Below are the lattice parameter c and lattice parameter b of 13 crystals of space group Pnnm that contain nitrogen. They were calculated with UPET, using PET-MAD-S 1.6.

| crystal | c (Å) | b (Å) |
|---|---|---|
| HfMoN2 | 3.01 | 5.6978 |
| VMoN2 | 2.81 | 5.4970 |
| NbMoN2 | 2.89 | 5.7664 |
| TaMoN2 | 2.89 | 5.8064 |
| Hf2CN | 3.18 | 5.4916 |
| TiMoN2 | 2.90 | 5.5093 |
| RuMoN2 | 2.95 | 5.4680 |
| ZrMoN2 | 3.03 | 5.7431 |
| Zr2CN | 3.22 | 5.5648 |
| CN | 2.37 | 5.2748 |
| WMoN2 | 2.84 | 5.7391 |
| Ti2CN | 2.98 | 5.1597 |
| SiN | 2.87 | 7.2754 |

At 3.22 Å, Zr2CN showed the largest lattice parameter c of the table. CN showed the smallest lattice parameter c, at 2.37 Å. The lattice parameter c showed no clear dependence on lattice parameter b across the table.